Computed band gap, electron affinity and ionisation energy of single layers that contain sulfur

For 12 single layers that contain sulfur, the band gap, electron affinity and ionisation energy were computed with LDA in SIESTA. The table shows them. The geometries come from a prior relaxation with PBEsol.

```
crystal       band gap (eV)  electron affinity (eV)  ionisation energy (eV)
Ge4Te2SeS               0.8                    3.53                   4.346
Sb2S3                   1.1                    4.42                   5.481
Sb2As2Te5S              0.4                    4.31                   4.709
Hf2Sn2Se5S3             0.8                    5.48                   6.261
HfS2                    0.9                    6.13                   7.063
Ge4Se3S                 1.0                    3.54                   4.525
HfSn3Se4S4              0.3                    6.16                   6.465
SnSeS                   0.8                    5.59                   6.401
HfSeS                   0.5                    5.51                   5.995
ZrPtSn2Se4S4            0.6                    5.54                   6.090
Bi2Sb2Te5S              0.7                    4.51                   5.165
WMoSe2S2                1.8                    4.13                   5.884
```

The electron affinity is largest for HfSn3Se4S4 (6.16 eV) and smallest for Ge4Te2SeS (3.53 eV). Crystals with a larger electron affinity mostly have a higher ionisation energy as well, though not without exceptions. Not every pair follows the tendency. Bi2Sb2Te5S has a larger electron affinity than WMoSe2S2 (4.51 eV against 4.13 eV), yet its ionisation energy of 5.165 eV is lower than the 5.884 eV of WMoSe2S2. For the 4 crystals that contain hafnium, the electron affinity averages 5.82 eV. The remaining crystals average 4.45 eV.